The data set covers 9 crystals with the cubic perovskite structure that contain oxygen. For each crystal it gives Poisson's ratio and elastic constant C44, calculated with PBEsol using SIESTA.

```
crystal  Poisson's ratio  C44 (GPa)
MgTaO3              0.39         18
NbPbO3              0.40         19
CaWO3               0.38         22
SrWO3               0.32         52
SrZrO3              0.25         80
BaNbO3              0.27         85
SrHfO3              0.25         86
SrTiO3              0.24        120
BaFeO3              0.24        124
```

Crystals with a higher Poisson's ratio mostly have a lower elastic constant C44. Compare NbPbO3 with MgTaO3. The Poisson's ratio of NbPbO3, 0.40, is higher than the 0.39 of MgTaO3. The elastic constant C44 of NbPbO3, 19 GPa, is higher than the 18 GPa of MgTaO3. This goes against the tendency. The series SrTiO3 120 GPa, SrZrO3 80 GPa, SrHfO3 86 GPa replaces one element by the next one down its group. The elastic constant C44 does not follow a single direction.